### Crystals that contain palladium compared by density and mean nearest-neighbour distance

This memo covers 20 crystals that contain palladium. Their density and mean nearest-neighbour distance come from PBEsol calculations run in the unnamed code and are given in the table that follows. The mean atomic mass follows from the formula, so it does not depend on the method used.

```
crystal      structure  mean atomic mass (u)  density (g/cm³)  mean nearest-neighbour distance (Å)
Co3PdSi8          C2/m                 42.32            5.337                               2.2987
PdPt3             Cmmm                172.91           19.300                               2.7540
Pd5PtC2             C2                 93.90           12.101                               2.0423
Fe4CoNi2Pd        Amm2                 63.26            9.164                               2.4793
Pd2Ge            P-62m                 95.16           10.749                               2.5227
TlPd5Se         P4/mmm                116.49           11.797                               2.6115
FePd            P4/mmm                 81.13           10.223                               2.6447
Pd3Mo           I4/mmm                103.80           11.882                               2.7058
Au3Pd       Cu3Au type                174.33           17.721                               2.8481
NiPdSi            Amm2                 64.40            8.543                               2.3386
LuPd4P2       P4_2/mnm                 94.66           10.212                               2.4524
SmCdPd           P-62m                123.06            9.201                               2.8899
Sr2PdO3           Immm                 54.94            6.193                               2.1533
PdRh7Mo           Imm2                102.53           12.367                               2.6341
PdAsSe           P2_13                 86.77            7.702                               2.4722
FePd3       Cu3Au type                 93.78           11.111                               2.7063
AuPd2Te6         P-31m                130.60            8.916                               2.7167
NiPdSiGe        P2_1/m                 66.46            7.945                               2.3588
PdRhO2            R-3m                 60.33            8.487                               1.9900
SrPd5           P6/mmm                103.29            9.489                               2.7430
```

The density spans a range from 5.337 g/cm³ for Co3PdSi8 up to 19.300 g/cm³ for PdPt3. In most rows, a higher density is paired with a higher mean atomic mass. Treat this as a tendency, not a rule. A counterexample: Pd5PtC2 (density 12.101 g/cm³, mean atomic mass 93.90 u) and AuPd2Te6 (density 8.916 g/cm³, mean atomic mass 130.60 u). The density of Pd5PtC2 is higher, yet its mean atomic mass is lower. AuPd2Te6 has heavier atoms than Pd5PtC2, yet it is less dense. This follows from the volume per atom, 24.323 Å³ for AuPd2Te6 against 12.886 Å³ for Pd5PtC2, because density is mean atomic mass divided by volume per atom. FePd3 and SmCdPd are a further exception. The density is higher for FePd3 (11.111 g/cm³) than for SmCdPd (9.201 g/cm³), but the mean atomic mass does not follow, since 93.78 u for FePd3 is lower than 123.06 u for SmCdPd. SmCdPd is the less dense of the two even though its atoms are heavier. The reason is that they take up more room: the volume per atom is 22.210 Å³ for SmCdPd against 14.015 Å³ for FePd3. Density is mean atomic mass divided by volume per atom, so the extra volume more than cancels the extra mass. With almost equal density, 9.164 g/cm³ for Fe4CoNi2Pd and 9.201 g/cm³ for SmCdPd, the two crystals still differ clearly in mean atomic mass, at 63.26 u and 123.06 u.